## Results for crystals that contain lanthanum: Young's modulus, mean nearest-neighbour distance and Poisson's ratio

For 8 crystals that contain lanthanum, the Young's modulus, mean nearest-neighbour distance and Poisson's ratio were calculated with rev-vdW-DF2, using CP2K, and are collected in the table below. Unlike the other columns, the mean atomic mass comes from the formula alone and was not calculated.

| crystal | Young's modulus (GPa) | mean atomic mass (u) | mean nearest-neighbour distance (Å) | Poisson's ratio |
|---|---|---|---|---|
| LaIn3 (Cu3Au type) | 72.57 | 120.8 | 3.38 | 0.269 |
| LaZn (CsCl type) | 66.38 | 102.1 | 3.26 | 0.275 |
| LaH2 (fluorite) | 87.88 | 47.0 | 2.44 | 0.291 |
| LaSn3 (Cu3Au type) | 60.73 | 123.8 | 3.45 | 0.307 |
| LaSn2Pb (P4/mmm) | 55.92 | 145.9 | 3.48 | 0.315 |
| LaPd3 (Cu3Au type) | 128.39 | 114.5 | 2.99 | 0.316 |
| LaSnPb2 (P4/mmm) | 51.88 | 168.0 | 3.50 | 0.321 |
| LaPb3 (Cu3Au type) | 48.79 | 190.1 | 3.54 | 0.325 |

The Poisson's ratio mostly follows the mean atomic mass: crystals with a higher mean atomic mass generally show a higher Poisson's ratio. An exception can be seen in LaIn3 and LaH2. With a mean atomic mass of 120.8 u against 47.0 u, LaIn3 has the higher mean atomic mass, and still its Poisson's ratio is lower: 0.269 against 0.291 for LaH2. Another case is LaSn3 against LaPd3. With 123.8 u, LaSn3 has a higher mean atomic mass than LaPd3, which has 114.5 u. Even so, the Poisson's ratio of LaSn3, 0.307, is lower than that of LaPd3, 0.316. Of the crystals in the table, LaPb3 has the highest Poisson's ratio (0.325) and LaIn3 has the lowest Poisson's ratio (0.269). A mean Poisson's ratio of 0.320 is found for the 3 crystals that contain lead, against 0.292 for the remaining ones.